We calculated the lattice parameter b and formation energy of 6 crystals of space group Pmn2_1 that contain phosphorus with PBE. The runs were done in the unnamed plane-wave code. The table below collects the results.

```json
[
  {"crystal": "GaAlP2", "b (Å)": 7.79, "formation energy (eV/atom)": -0.533},
  {"crystal": "OsBiP", "b (Å)": 5.76, "formation energy (eV/atom)": -0.008},
  {"crystal": "OsAsP", "b (Å)": 5.31, "formation energy (eV/atom)": -0.372},
  {"crystal": "OsSbP", "b (Å)": 5.60, "formation energy (eV/atom)": -0.219},
  {"crystal": "WBiP", "b (Å)": 6.54, "formation energy (eV/atom)": 0.280},
  {"crystal": "Ru2SbP", "b (Å)": 6.47, "formation energy (eV/atom)": -0.256}
]
```

Among these crystals, the formation energy is highest for WBiP (0.280 eV/atom). It is lowest for GaAlP2 (-0.533 eV/atom). We find no clear trend between the formation energy and the lattice parameter b. The formation energy increases monotonically in OsAsP -0.372 eV/atom, OsSbP -0.219 eV/atom, OsBiP -0.008 eV/atom, where one element goes down its group.